### Crystals with the rock-salt structure compared by elastic constant C44, elastic constant C11, mean nearest-neighbour distance and elastic constant C12

Here we turn to 10 crystals with the rock-salt structure. Their elastic constant C44, elastic constant C11, mean nearest-neighbour distance and elastic constant C12, as calculated with MACE-MPA-0 in MACE, are listed in the table that follows.

```
crystal  C44 (GPa)  C11 (GPa)  mean nearest-neighbour distance (Å)  C12 (GPa)
YSb          24.39     138.95                               3.1096       18.1
GeSe         18.46     159.27                               2.8310       13.8
InP          30.30     145.96                               2.7633       49.0
GeS          19.58     156.29                               2.7282       28.4
ScP          58.65     239.64                               2.6564       32.6
AlAs         30.57     152.66                               2.6378       46.6
NaF          27.78      76.12                               2.3705       19.7
NbC         140.57     663.55                               2.2511      170.2
CrN          10.40     320.00                               2.0529       58.1
CrC         107.31     556.39                               2.0087      246.4
```

We can see a general tendency here: where the elastic constant C12 is higher, the mean nearest-neighbour distance is mostly smaller. Looking closely, InP and NaF do not fit the pattern. The elastic constant C12 is 49.0 GPa for InP and 19.7 GPa for NaF, while the mean nearest-neighbour distance is 2.7633 Å for InP and 2.3705 Å for NaF, so the mean nearest-neighbour distance of InP is larger. In the table, YSb has the largest mean nearest-neighbour distance and CrC the smallest, with values of 3.1096 Å and 2.0087 Å respectively.